Volumes per atom in a set of crystals of three elements

Here are 15 crystals of three elements. The columns show volumes per atom. These are calculated values. The method is PBE, and the program is the unnamed code. The mean atomic mass comes straight from the chemical formula. It is not part of the calculations.

```json
[
  {"crystal": "YOF", "structure": "R-3m", "volume per atom (Å³)": 13.41, "mean atomic mass (u)": 41.3},
  {"crystal": "Al6CoNi5", "structure": "P4/mmm", "volume per atom (Å³)": 12.04, "mean atomic mass (u)": 42.9},
  {"crystal": "Ca3TlRh", "structure": "P6_3/mmc", "volume per atom (Å³)": 30.29, "mean atomic mass (u)": 85.5},
  {"crystal": "Sr3Ta2O", "structure": "P6/mmm", "volume per atom (Å³)": 46.42, "mean atomic mass (u)": 106.8},
  {"crystal": "NbPdSe3", "structure": "P-6m2", "volume per atom (Å³)": 26.96, "mean atomic mass (u)": 87.2},
  {"crystal": "Zn2SiN2", "structure": "P6/mmm", "volume per atom (Å³)": 15.91, "mean atomic mass (u)": 37.4},
  {"crystal": "Hf3NbO", "structure": "R-3m", "volume per atom (Å³)": 24.65, "mean atomic mass (u)": 128.9},
  {"crystal": "Sc5AlN6", "structure": "P-3m1", "volume per atom (Å³)": 10.98, "mean atomic mass (u)": 28.0},
  {"crystal": "Sr2TeO", "structure": "R-3m", "volume per atom (Å³)": 26.46, "mean atomic mass (u)": 79.7},
  {"crystal": "YbCr2Ge2", "structure": "I4/mmm", "volume per atom (Å³)": 17.57, "mean atomic mass (u)": 84.5},
  {"crystal": "Mg3S2O", "structure": "P4/mmm", "volume per atom (Å³)": 21.92, "mean atomic mass (u)": 25.5},
  {"crystal": "Mg2Si3N3", "structure": "Cmm2", "volume per atom (Å³)": 14.04, "mean atomic mass (u)": 21.9},
  {"crystal": "Ga2GeSe3", "structure": "I4mm", "volume per atom (Å³)": 26.16, "mean atomic mass (u)": 74.8},
  {"crystal": "Sc3NbO2", "structure": "P-3m1", "volume per atom (Å³)": 14.47, "mean atomic mass (u)": 43.3},
  {"crystal": "SiGe3O8", "structure": "P-4", "volume per atom (Å³)": 16.27, "mean atomic mass (u)": 31.2}
]
```

Compare the volume per atom with the mean atomic mass. Crystals with a larger volume per atom mostly have a higher mean atomic mass too. This is a tendency, not a rule. An exception is Mg3S2O compared with Al6CoNi5. Its volume per atom is larger: 21.92 Å³ versus 12.04 Å³. Its mean atomic mass is lower: 25.5 u versus 42.9 u. Among these crystals, Sr3Ta2O has the largest volume per atom. Sc5AlN6 has the smallest one. Averages help here. The 3 crystals that contain nitrogen reach a mean volume per atom of 13.64 Å³. The rest give a mean of 23.05 Å³.